# Table of films that contain silicon: mean nearest-neighbour distance and surface energy

With MACE-MPA-0 in MACE, the mean nearest-neighbour distance and surface energy were calculated for 13 films that contain silicon. The results are listed in the table.

```
crystal	crystal structure	film	mean nearest-neighbour distance (Å)	surface energy (J/m²)
NiPtSiGe(110)	P4mm	9.4 Å	2.4494	0.753
W3Si5Ge(010)	Fmm2	13.7 Å	2.5585	2.003
HfSiO4(110)	I4_1/amd	11.6 Å	1.7246	1.215
SiGe2Pb(100)	Pmn2_1	6.3 Å	2.5028	0.511
Si5C3(11-20)	R3m	6.4 Å	1.8301	1.275
IrSi(100)	Pnma	11.1 Å	2.3851	2.214
SrZn2Si2(010)	Imm2	8.9 Å	2.6608	0.618
Si4C(010)	C2/m	3.5 Å	1.9368	0.637
CaHfSi2(010)	Amm2	4.0 Å	2.6250	1.299
Si3GeSnC3(11-20)	R3m	8.4 Å	1.9740	0.974
W3MoSi8(010)	Cmmm	11.8 Å	2.5688	2.242
Hf2Si3Ge(100)	C2	8.8 Å	2.6370	1.607
SiO2(0001)	P3_121	5.5 Å	1.5838	2.196
```

The mean nearest-neighbour distance and the surface energy are not related in any clear way here. Compare SrZn2Si2(010) and Hf2Si3Ge(100). Their mean nearest-neighbour distance is close (2.6608 Å, 2.6370 Å). Their surface energy clearly differs (0.618 J/m², 1.607 J/m²). The surface energy ranges from 0.511 J/m² for SiGe2Pb(100) to 2.242 J/m² for W3MoSi8(010).